### Calculated maximum atomic spin moments of crystals that contain aluminium

For 10 crystals that contain aluminium, the maximum atomic spin moments were calculated with VASP at the r2SCAN level and are given in the table. The column of mean atomic mass is derived from the formula of each crystal rather than calculated. It should be kept in mind that these calculations do not establish whether each crystal can be made, and some are known only on paper.

<table>
<tr><th>crystal</th><th>structure</th><th>max. spin moment of an atom (μB)</th><th>mean atomic mass (u)</th></tr>
<tr><td>AlFeRe2</td><td>Pmmm</td><td>2.311</td><td>113.8</td></tr>
<tr><td>AlCoNiIr</td><td>Pmmm</td><td>1.934</td><td>84.2</td></tr>
<tr><td>Al7CoNi4Pt2</td><td>Pm</td><td>1.027</td><td>62.3</td></tr>
<tr><td>Al3Co4</td><td>I4/mmm</td><td>1.585</td><td>45.2</td></tr>
<tr><td>V3Al</td><td>Pm-3n</td><td>0.493</td><td>45.0</td></tr>
<tr><td>ScMn2AlC</td><td>P4/mmm</td><td>3.736</td><td>38.8</td></tr>
<tr><td>Ti4Al7Co</td><td>Pmmm</td><td>1.689</td><td>36.6</td></tr>
<tr><td>MnAl3</td><td>Cu3Au type</td><td>3.411</td><td>34.0</td></tr>
<tr><td>Al2FeRuO6</td><td>C2/m</td><td>3.746</td><td>30.7</td></tr>
<tr><td>TiAlO3</td><td>R3c</td><td>0.904</td><td>24.6</td></tr>
</table>

A clear trend of the mean atomic mass with the maximum atomic spin moment is not found for these crystals. With 3.746 μB, Al2FeRuO6 has the largest maximum atomic spin moment in the table, while V3Al has the smallest, 0.493 μB.